This table reports the band gap on the k-point mesh and net spin moment per atom of 9 crystals of space group C2 that contain oxygen, calculated with r2SCAN using VASP. The geometries used here come from an earlier relaxation with PBE+U. Gaps under 0.1 eV are given as zero. The column of mean atomic masses is derived from the formulas rather than computed.

```
crystal	gap on the k-point mesh (eV)	net moment per atom (μB)	mean atomic mass (u)
Mg3NiSi4O12	3.29	0.1	22
V2ZnNiO7	1.76	0.2	31
Li5NiSi2O8	1.19	0.2	17
Mg3Mn9O16	1.06	0.2	29
VCr2GaO6	0.88	0.0	32
Cd3Ni9O16	0.00	0.4	40
Li5Fe7O12	0.00	0.5	26
V3Mn9O16	0.00	0.1	32
Sr3V2ReO9	0.00	0.0	46
```

Splitting the table into the 4 crystals that contain nickel and the rest gives mean values of band gap on the k-point mesh of 1.56 eV and 0.39 eV, respectively. There is a general tendency for the band gap on the k-point mesh to be smaller where the mean atomic mass is higher. One deviation concerns VCr2GaO6 and Li5Fe7O12, where the mean atomic mass is higher for VCr2GaO6 (32 u, compared with 26 u for Li5Fe7O12) but the band gap on the k-point mesh of VCr2GaO6 (0.88 eV) is larger than that of Li5Fe7O12 (0.00 eV).